### Volume per atom, lattice parameter c and Fermi velocity of crystals of the NiAs type

For 9 crystals of the NiAs type, the volume per atom, lattice parameter c and Fermi velocity were calculated with optB88-vdW, using VASP 6.6.1. The results are gathered in the table below.

| crystal | volume per atom (Å³) | c (Å) | mean Fermi velocity (×10⁵ m/s) |
|---|---|---|---|
| NiS | 13.502 | 5.23 | 3.3 |
| NiSe | 15.640 | 5.26 | 4.0 |
| NiTe | 18.794 | 5.33 | 4.7 |
| NiSb | 17.750 | 5.19 | 6.3 |
| InAs | 24.266 | 6.92 | 7.3 |
| PtSb | 21.659 | 5.57 | 7.9 |
| PdSb | 21.237 | 5.71 | 8.1 |
| PtSn | 20.901 | 5.53 | 9.0 |
| SiGe | 18.677 | 5.98 | 11.6 |

Among the crystals in the table, SiGe has the highest Fermi velocity (11.6 ×10⁵ m/s), and NiS has the lowest Fermi velocity (3.3 ×10⁵ m/s). Crystals with a larger lattice parameter c tend to have a higher Fermi velocity as well. An exception is InAs. Its lattice parameter c (6.92 Å) is larger than that of PtSn (5.53 Å), while its Fermi velocity (7.3 ×10⁵ m/s) is lower than that of PtSn (9.0 ×10⁵ m/s). NiSe and NiSb also go against the tendency. NiSe has the larger lattice parameter c of the two, 5.26 Å compared with 5.19 Å, but its Fermi velocity of 4.0 ×10⁵ m/s is lower than the 6.3 ×10⁵ m/s of NiSb. Consider NiSb 6.3 ×10⁵ m/s, PdSb 8.1 ×10⁵ m/s, PtSb 7.9 ×10⁵ m/s. One element is replaced by the next one down the same group, yet the Fermi velocity shows no steady trend along the way.